For this sheet I ran mBJ calculations in VASP 6.6.1 on 13 crystals that contain germanium. The table gives the resulting band gaps. The geometries come from a prior relaxation with LDA. I obtained the mean atomic mass from the formula of each crystal, not from the calculations.

```
crystal    structure  band gap (eV)  mean atomic mass (u)
SiGeSnO6          P2            5.6                 35.05
SiGeO4        I4_1md            5.1                 27.45
SiGe3O8         Immm            4.4                 31.16
Zn2GeSnO6         R3            3.8                 41.81
GeO2          rutile            3.8                 34.88
Zr2TiGeO8       Pmm2            3.5                 35.91
ScTaGe2O6      Fm-3m            2.8                 46.72
Hg2GeSe4         I-4            1.2                112.81
Si7Ge            R3m            1.2                 33.65
GeSnN2          Ima2            1.0                 54.84
SiGe9             Cm            1.0                 68.18
ZnGeN2           R3m            0.2                 41.51
GeTe2         P3_221            0.0                109.28
```

I find the largest band gap for SiGeSnO6 (5.6 eV) and the smallest for GeTe2 (0.0 eV). Crystals with a larger band gap mostly have a lower mean atomic mass. One counterexample is Zn2GeSnO6 compared with Si7Ge. Its band gap is larger (3.8 eV versus 1.2 eV), while its mean atomic mass is higher (41.81 u versus 33.65 u). I average the band gap separately: 4.1 eV for the 7 crystals that contain oxygen, and 0.8 eV for the rest.